Net spin moment per atom and density of states near the Fermi level for a set of crystals that contain manganese

Each row gives one of 13 crystals that contain manganese. The columns hold the net spin moment per atom and density of states near the Fermi level, as calculated with PBE in SIESTA. Before these calculations, each structure had been relaxed with PBEsol.

| crystal | structure | net moment per atom (μB) | DOS within 0.2 eV of the Fermi level (states/eV per atom) |
|---|---|---|---|
| Mn2Co3Ni3 | P-4m2 | 1.1 | 1.34 |
| Mn6AlNiC2 | P4/mmm | 1.0 | 0.87 |
| MnAs | NiAs type | 1.3 | 0.68 |
| NaScMn4As4 | C2/m | 0.7 | 0.57 |
| MnRu2Si | Heusler | 0.8 | 0.57 |
| TaMnC | I-4m2 | 0.7 | 0.56 |
| MgMnGe | P4/nmm | 0.7 | 0.53 |
| Mn3Zn4Re | P4/mmm | 1.2 | 0.50 |
| MnAl2ReSn2 | P-4m2 | 0.5 | 0.34 |
| MnCrO4 | Cmmm | 0.2 | 0.30 |
| La2TiMnO6 | Fm-3m | 0.1 | 0.29 |
| Li2MgMnPd4 | R-3m | 0.6 | 0.24 |
| NaMnH4 | Cmmm | 0.5 | 0.20 |

The density of states near the Fermi level and the net spin moment per atom tend to rise together. Some crystals do not follow this. NaScMn4As4 and Mn3Zn4Re do not fit the tendency. The density of states near the Fermi level is 0.57 states/eV per atom for NaScMn4As4 and 0.50 states/eV per atom for Mn3Zn4Re. The net spin moment per atom is 0.7 μB for NaScMn4As4 and 1.2 μB for Mn3Zn4Re, so the net spin moment per atom of NaScMn4As4 is smaller. The highest density of states near the Fermi level here is 1.34 states/eV per atom, for Mn2Co3Ni3. The lowest is 0.20 states/eV per atom, for NaMnH4.